**Crystals that contain hafnium compared by density and mean nearest-neighbour distance**

The following values of the density and mean nearest-neighbour distance refer to 7 crystals that contain hafnium and were obtained from PET-OMat-S calculations performed with UPET 0.3.1. No calculation enters the mean atomic mass, which is determined by the formula of each crystal.

| crystal | structure | mean atomic mass (u) | density (g/cm³) | mean nearest-neighbour distance (Å) |
|---|---|---|---|---|
| Hf3GeO8 | P-4m2 | 61.3 | 9.15 | 2.0056 |
| Zr2HfTiO8 | C222 | 44.7 | 5.40 | 2.0248 |
| Zr2HfSnO8 | Amm2 | 50.6 | 7.23 | 2.0556 |
| HfO2 | I4_1/amd | 70.2 | 8.24 | 2.0660 |
| HfCoSi | half-Heusler | 88.5 | 9.12 | 2.5037 |
| HfFeGe | P-62m | 102.3 | 11.02 | 2.5563 |
| ZrHfTi2Si6Ge2 | C2 | 56.6 | 5.93 | 2.6228 |

For most pairs of crystals in the table, the one with the higher mean atomic mass also has the higher density. An exception is HfO2 compared with Hf3GeO8: its mean atomic mass is higher, 70.2 u against 61.3 u, yet its density, 8.24 g/cm³, is lower than the 9.15 g/cm³ of Hf3GeO8. The lower density of HfO2 compared with Hf3GeO8 comes from its volume per atom, 14.1 Å³ as opposed to 11.1 Å³, which more than offsets the greater mass of its atoms.

It should be kept in mind that calculations of this type say nothing about whether all of these crystals can be made. Some exist only on paper.